Calculations with CHGNet 0.3.0 in the chgnet package yield the distance to the site's neighbours and change in volume per atom of the 10 silver-doped crystals in the table.

| crystal | crystal structure | defect | mean distance to neighbours (Å) | change in volume (%) |
|---|---|---|---|---|
| CdHg2S3 | P3m1 | Ag-doped, cell of 24 atoms | 2.5551 | -0.7 |
| GaSb | zinc blende | Ag-doped, cell of 32 atoms | 2.7439 | -0.2 |
| OsMo3 | Pm-3n | Ag-doped, cell of 32 atoms | 2.8404 | 0.3 |
| PdIr2W | P-6m2 | Ag-doped, +0.75% biaxial strain in the (0001) plane, cell of 36 atoms | 2.8095 | 0.4 |
| Mg3Zn5Te8 | Pmm2 | Ag-doped, cell of 32 atoms | 2.7948 | 0.7 |
| ZnS | P6_3mc | Ag-doped, cell of 32 atoms | 2.4851 | 1.1 |
| Al6NiRu | P-6m2 | Ag-doped, cell of 32 atoms | 2.7369 | 1.4 |
| Cu2SiS3 | Cmc2_1 | Ag-doped, cell of 36 atoms | 2.5246 | 1.7 |
| Al2CuSiN4 | P-6m2 | Ag-doped, cell of 32 atoms | 2.0410 | 1.8 |
| MgZnO2 | P3m1 | Ag-doped, cell of 36 atoms | 2.2605 | 2.1 |

In the table, the largest change in volume per atom belongs to Ag-doped MgZnO2 (2.1 %) and the smallest change in volume per atom to Ag-doped CdHg2S3 (-0.7 %). Where the distance to the site's neighbours is larger, the change in volume per atom is mostly smaller. A counterexample is Ag-doped PdIr2W, whose distance to the site's neighbours of 2.8095 Å is larger than the 2.5551 Å of Ag-doped CdHg2S3, while its change in volume per atom, 0.4 %, is larger than the -0.7 % found for Ag-doped CdHg2S3. Although the distance to the site's neighbours of Ag-doped GaSb (2.7439 Å) is close to that of Ag-doped Al6NiRu (2.7369 Å), their change in volume per atom differs clearly: -0.2 % against 1.4 %.